Calculated formation energy, band gap and maximum zone-centre phonon frequency without LO shift for crystals of space group I-4m2 that contain sulfur

The table lists formation energy, band gap and maximum zone-centre phonon frequency without LO shift for 8 crystals of space group I-4m2 that contain sulfur. All values are calculated with PBE in CP2K.

| crystal | formation energy (eV/atom) | band gap (eV) | max. phonon at Γ, no LO shift (cm⁻¹) |
|---|---|---|---|
| GeBi2Te2S2 | -0.095 | 0.0 | 213.8 |
| GeSb2S4 | -0.112 | 0.0 | 219.9 |
| Hg5Se3S2 | -0.177 | 0.0 | 227.5 |
| GaGeSbS4 | -0.188 | 0.0 | 240.3 |
| Cd3Se2S | -0.670 | 0.6 | 245.3 |
| YGeSbS4 | -0.803 | 0.2 | 248.1 |
| RbCd2AsS | -0.492 | 0.0 | 273.4 |
| Zn3SeS2 | -0.820 | 1.6 | 309.8 |

- Maximum zone-centre phonon frequency without LO shift ranges from 213.8 cm⁻¹ for GeBi2Te2S2 to 309.8 cm⁻¹ for Zn3SeS2.
- Mostly, a crystal with a higher maximum zone-centre phonon frequency without LO shift has a lower formation energy.
- RbCd2AsS and Cd3Se2S go against this. RbCd2AsS has the higher maximum zone-centre phonon frequency without LO shift (273.4 cm⁻¹ against 245.3 cm⁻¹) but a higher formation energy (-0.492 eV/atom against -0.670 eV/atom).